**Films with (010) faces: density of states near the Fermi level and surface energy**

Please find below the density of states near the Fermi level and surface energy of 10 films with (010) faces, which I calculated with PBEsol in GPAW.

| crystal | crystal structure | film | DOS within 0.2 eV of the Fermi level (states/eV per atom) | surface energy (J/m²) |
|---|---|---|---|---|
| Hf2TiNbC4(010) | C2/m | 6.4 Å | 0.398 | 3.697 |
| FeB(010) | Pnma | 8.8 Å | 0.872 | 3.492 |
| TaW2Mo(010) | Cmm2 | 11.3 Å | 0.675 | 3.243 |
| TaVH(010) | Cm | 6.4 Å | 0.982 | 2.935 |
| Hf3C2N(010) | Immm | 9.1 Å | 0.155 | 1.849 |
| Ir3RuO8(010) | Cmmm | 9.5 Å | 0.734 | 1.772 |
| Al5Cu3Ag2(010) | C2/m | 8.3 Å | 0.382 | 1.308 |
| CuAuSn2(010) | Pnnm | 7.3 Å | 0.510 | 0.798 |
| Ca2ZnAg(010) | Amm2 | 4.0 Å | 0.686 | 0.726 |
| TiNbO4(010) | Cmmm | 6.8 Å | 0.664 | 0.612 |

The highest density of states near the Fermi level belongs to TaVH(010) (0.982 states/eV per atom), and the lowest density of states near the Fermi level to Hf3C2N(010) (0.155 states/eV per atom). As far as this table shows, the density of states near the Fermi level gives no clear indication of the surface energy. Although the density of states near the Fermi level of TaW2Mo(010) and that of Ca2ZnAg(010) are almost equal, at 0.675 states/eV per atom and 0.686 states/eV per atom, their surface energy differs clearly: 3.243 J/m² against 0.726 J/m².